The table below gives the elastic constant C12, band gap, Young's modulus and Poisson's ratio for 8 crystals that contain oxygen, all of them calculated with PBE in VASP 6.6.1.

| crystal | structure | C12 (GPa) | band gap (eV) | Young's modulus (GPa) | Poisson's ratio |
|---|---|---|---|---|---|
| Al2O3 | R-3 | 122.84 | 5.649 | 307.66 | 0.23 |
| TaHgO3 | cubic perovskite | 119.37 | 0.000 | 182.04 | 0.35 |
| HfTiPb2O6 | Fm-3m | 105.82 | 2.407 | 181.92 | 0.32 |
| Ba2NbAlO6 | P4/mmm | 100.18 | 0.319 | 245.99 | 0.23 |
| BaCaHf2O6 | P4/mmm | 82.95 | 3.601 | 230.49 | 0.26 |
| Cu4SO | P-43m | 80.88 | 1.139 | 12.90 | 0.47 |
| SrHfO3 | cubic perovskite | 74.46 | 3.739 | 248.94 | 0.25 |
| CaLi2MgP2O8 | P-3 | 72.49 | 5.589 | 119.26 | 0.28 |

On the whole, the Poisson's ratio falls as the Young's modulus rises: where the Young's modulus is higher, the Poisson's ratio is mostly lower. The trend breaks down for TaHgO3 relative to CaLi2MgP2O8. Its Young's modulus is higher, at 182.04 GPa against 119.26 GPa, but its Poisson's ratio is higher, at 0.35 against 0.28.